Below are 9 crystals of space group P4/mmm that contain cobalt with their elastic constant C33, bulk modulus, shear modulus and formation energy. All values were calculated with PET-OMat-S using UPET 0.3.1.

```
crystal	C33 (GPa)	bulk modulus (GPa)	shear modulus (GPa)	formation energy (eV/atom)
AlCo2Ir	249.4	191.7	102	-0.22
Mn2Al3Co	174.5	150.3	92	-0.39
Ta4Co4NiRu	276.8	208.0	59	-0.15
Cr2CoPd	316.5	185.4	111	0.12
AlGa4Co5	215.6	171.8	66	-0.34
CoMo3	292.6	229.9	73	0.16
Fe2CoPt5	248.2	174.0	91	-0.20
VMn5Co4	268.0	171.3	83	-0.07
MnFe6Co	240.5	163.7	85	0.02
```

- On the whole, the formation energy rises with the elastic constant C33.
- AlCo2Ir and MnFe6Co run against this: AlCo2Ir has the higher elastic constant C33 (249.4 GPa against 240.5 GPa), yet its formation energy is lower, -0.22 eV/atom against 0.02 eV/atom.
- Of the entries, 3 contain aluminium. Their mean formation energy is -0.32 eV/atom, compared with -0.02 eV/atom for the others.
- The formation energy of CoMo3 is the highest in the table, at 0.16 eV/atom, and that of Mn2Al3Co the lowest, at -0.39 eV/atom.